Formation energy and net spin moment per atom outside the frozen 4f shells for a set of crystals that contain carbon

We calculated the formation energy and net spin moment per atom outside the frozen 4f shells of 8 crystals that contain carbon with PBE in VASP 6.6.1 and give the results in the table.

\begin{tabular}{lrr}
\hline
crystal & formation energy (eV/atom) & net moment per atom, without frozen 4f (μB) \\
\hline
Tb2Fe17C2 (C2/m) & -0.060 & 1.7 \\
Tb2Fe17C3 (R-3m) & -0.081 & 1.6 \\
Sm2Ga2Fe15C3 (R-3m) & -0.109 & 1.4 \\
NdTm2Co11C4 (P6/mmm) & -0.150 & 0.3 \\
SmMn2C2 (Fddd) & -0.239 & 0.1 \\
Tm4Mn2FeC6 (C2/m) & 0.222 & 0.0 \\
Pr4Cr3C6 (R-3m) & 0.521 & 0.0 \\
DyFeB3C (Pbam) & -0.430 & 0.0 \\
\hline
\end{tabular}

No crystal here has a formation energy above that of Pr4Cr3C6, which is 0.521 eV/atom, and none has one below that of DyFeB3C, which is -0.430 eV/atom. Sorted by net spin moment per atom outside the frozen 4f shells, the crystals show no clear pattern in their formation energies.